## Table of shear modulus and elastic constant C13 for crystals that contain cadmium

For 11 crystals that contain cadmium, shear modulus and elastic constant C13 were computed with Stillinger-Weber, using LAMMPS, and are collected below.

```
crystal            shear modulus (GPa)  C13 (GPa)
Zn7CdTe2S6 (P3m1)                   37      64.50
Zn4CdTeS4 (R3m)                     38      62.03
Zn4CdTe2S3 (R3m)                    36      56.85
Zn3CdSe4 (P-4m2)                    29      43.67
HgCdSe2 (P-4m2)                     25      39.72
Cd4TeSe2S (P-42m)                   29      36.20
CdHg4Te4Se (I-4)                    16      35.95
ZnCd3Se3S (R3m)                     33      34.90
Cd5HgSe4S2 (P3m1)                   32      31.55
CdHg5Te6 (P31m)                     15      30.03
CdHg4Te5 (R3m)                      15      29.92
```

- Zn7CdTe2S6 has the highest elastic constant C13 of the set, 64.50 GPa, while the lowest elastic constant C13 is that of CdHg4Te5, 29.92 GPa.
- Crystals with a higher shear modulus tend to have a higher elastic constant C13 as well, though not in every case.
- Compared with HgCdSe2, ZnCd3Se3S has a higher shear modulus, 33 GPa against 25 GPa, and nevertheless a lower elastic constant C13, 34.90 GPa against 39.72 GPa.
- Mean elastic constant C13: 52.39 GPa for the 5 crystals that contain zinc, 33.90 GPa for all others.